### Calculated surface energy and density of states near the Fermi level across films that contain silver

The surface energy and density of states near the Fermi level of 9 films that contain silver fill the table below. None of these numbers is measured. VASP computes them all with r2SCAN.

\begin{tabular}{lrrrr}
\hline
crystal & crystal structure & film & surface energy (J/m²) & DOS within 0.2 eV of the Fermi level (states/eV per atom) \\
\hline
TaAg(001) & P4/nmm & 6.0 Å & 4.290 & 1.8 \\
Zr4AgAu(110) & P4/mmm & 6.9 Å & 1.823 & 1.5 \\
AgRu(11-20) & R-3m & 8.1 Å & 1.572 & 1.2 \\
AgW3(010) & Immm & 8.8 Å & 2.596 & 0.8 \\
NiCu2Ag(100) & I-4m2 & 7.4 Å & 1.557 & 0.6 \\
ZnCuAgPt(110) & Pmm2 & 6.7 Å & 1.166 & 0.4 \\
ScAgGe(10-10) & P-62m & 15.7 Å & 1.512 & 0.3 \\
AgAu3(111) & Cu3Au type & 4.7 Å & 0.860 & 0.3 \\
CuAg(11-20) & R-3m & 4.1 Å & 1.242 & 0.3 \\
\hline
\end{tabular}

Crystals with a higher density of states near the Fermi level mostly have a higher surface energy as well. Compare ZnCuAgPt(110) with ScAgGe(10-10). The density of states near the Fermi level is higher for ZnCuAgPt(110), 0.4 states/eV per atom against 0.3 states/eV per atom, and still the surface energy of ZnCuAgPt(110) is lower: 1.166 J/m² against 1.512 J/m². Between AgAu3(111), at 0.860 J/m², and TaAg(001), at 4.290 J/m², lie the surface energies of all the other crystals.